Data on point defects in crystals that contain titanium: defect formation energy and density of states near the Fermi level

Calculations with r2SCAN in VASP 6.6.1 gave the defect formation energy and density of states near the Fermi level listed here for 10 point defects in crystals that contain titanium.

```
crystal     crystal structure                                                             defect  defect formation energy (eV)  DOS within 0.4 eV of the Fermi level (states/eV per atom)
TiWSiGe                  Pmm2    Ge vacancy (next to 2 Ge, 4 Si, 4 Ti and 2 W), cell of 31 atoms                         1.943                                                      0.488
TiNbAl2Ru4             P4/mmm                  Ti-on-Al antisite (site 2 of 2), cell of 32 atoms                        -0.068                                                      0.494
TiNb7N8                  Pmm2                          N vacancy (site 1 of 4), cell of 31 atoms                         3.234                                                      0.280
TiTaAl2                  C2/m  Ta-on-Al antisite (next to 4 Al, 4 Ta and 4 Ti), cell of 36 atoms                         0.965                                                      0.568
Zr2HfTiSi8                 Cm                         Si vacancy (site 7 of 8), cell of 35 atoms                         1.327                                                      0.234
Hf2TiC2N                 I4mm                C vacancy (next to 5 Hf and 1 Ti), cell of 29 atoms                         1.722                                                      0.242
Ti3CN2                  P-3m1                                        N vacancy, cell of 23 atoms                         3.126                                                      0.356
Ti3WSi8                  Amm2                   W-on-Ti antisite (site 2 of 2), cell of 36 atoms                         2.152                                                      0.377
ZrTiN2                 P4/mmm                N vacancy (next to 2 Ti and 4 Zr), cell of 31 atoms                         3.657                                                      0.434
TiTaNbC3                 I4mm                                Ti-on-Nb antisite, cell of 30 atoms                        -0.818                                                      0.305
```

The density of states near the Fermi level and the defect formation energy show no clear relation in this table. The Ta-on-Al antisite in TiTaAl2 has the highest density of states near the Fermi level, 0.568 states/eV per atom, while the Si vacancy in Zr2HfTiSi8 has the lowest, 0.234 states/eV per atom. Only neutral defects are considered. Atoms removed or added are exchanged with the pure elements.